Mean nearest-neighbour distance, minimum optical phonon frequency and minimum direct gap of crystals of space group P-4m2

Logged here are 7 crystals of space group P-4m2 with their mean nearest-neighbour distance, minimum optical phonon frequency and minimum direct gap, computed at the optB88-vdW level using CP2K.

```
crystal  mean nearest-neighbour distance (Å)  min. optical phonon at Γ (cm⁻¹)  minimum direct gap (eV)
Cd2TeSe                               2.7484                               25                     0.28
ZnSnP2                                2.4472                               84                     0.37
GaBAs2                                2.2477                              123                     0.60
KInSe2                                2.7821                               39                     0.71
LiInSe2                               2.5584                               66                     1.05
YGaN2                                 2.0967                              155                     1.62
ZrHfO4                                2.0698                              −49                     4.33
```

Minimum optical phonon frequency runs from −49 cm⁻¹ for ZrHfO4 up to 155 cm⁻¹ for YGaN2. No obvious pattern links the minimum optical phonon frequency of these crystals to their mean nearest-neighbour distance.

Imaginary phonon frequencies are shown in the table as negative values. Any such value means the structure is unstable in the form given.